The table below gives the maximum gap near the Fermi level, outward shift of the neighbours and maximum shift of a host atom for 7 point defects in crystals that contain platinum. All values were obtained from GFN1-xTB calculations carried out in tblite 0.8.0.

```
crystal  crystal structure                                                    defect  max. gap near the Fermi level (eV)  mean outward shift of neighbours (Å)  max. shift of a host atom (Å)
Pt4SeS7                  –         Pt vacancy (next to 6 S), sheet, cell of 35 atoms                               1.203                                 0.260                            0.3
PtS2                     –                        S vacancy, sheet, cell of 35 atoms                               0.778                                -0.165                            0.2
Zr3PtS8               R-3m                       Pt-on-Zr antisite, cell of 24 atoms                               0.205                                -0.030                            0.1
PtSeS                    –                 Pt-on-S antisite, sheet, cell of 36 atoms                               1.175                                -0.011                            0.1
Pt4Se7S                  –  Pt-on-Se antisite (site 1 of 5), sheet, cell of 24 atoms                               1.028                                -0.016                            0.0
Pt3Se5S                  –  Pt-on-Se antisite (site 3 of 5), sheet, cell of 27 atoms                               1.113                                -0.011                            0.0
PtSe2                    –                Se-on-Pt antisite, sheet, cell of 36 atoms                               1.083                                -0.005                            0.0
```

Values of the maximum gap near the Fermi level span the interval between 0.205 eV, found for the Pt-on-Zr antisite in Zr3PtS8, and 1.203 eV, found for the Pt vacancy in Pt4SeS7. A larger maximum gap near the Fermi level is, for most of the crystals, accompanied by a larger outward shift of the neighbours. Comparing the Pt-on-S antisite in PtSeS and the Se-on-Pt antisite in PtSe2 shows a deviation from this behaviour, since the Pt-on-S antisite in PtSeS combines a larger maximum gap near the Fermi level (1.175 eV against 1.083 eV) with an outward shift of the neighbours that is smaller (-0.011 Å against -0.005 Å).